## Calculated maximum atomic spin moments of crystals that contain iron

Calculated values of maximum atomic spin moments for 9 crystals that contain iron are collected in the table. The calculations used PBE in GPAW 26.7.0. The mean atomic mass is not a result of the calculations but follows directly from the formula.

\begin{tabular}{lrr}
\hline
crystal & mean atomic mass (u) & max. spin moment of an atom (μB) \\
\hline
Cr2FeS4 (spinel) & 41 & 3.1 \\
FeNi6Pt (Fm-3m) & 75 & 3.0 \\
Fe6Ni5Pt (P4/mmm) & 69 & 2.7 \\
FePtSb (P-62m) & 124 & 2.6 \\
Na4ZnFe3As4 (Pmm2) & 52 & 2.5 \\
FeCo2Ni2Ru (Pc) & 65 & 2.4 \\
FeSb (P6/mmm) & 89 & 2.1 \\
CdFe4PbB4 (Cmmm) & 59 & 1.2 \\
FeAs (NiAs type) & 65 & 1.1 \\
\hline
\end{tabular}

The maximum atomic spin moment is largest for Cr2FeS4 (3.1 μB) and smallest for FeAs (1.1 μB). Across the table, the mean atomic mass and the maximum atomic spin moment vary without a clear connection.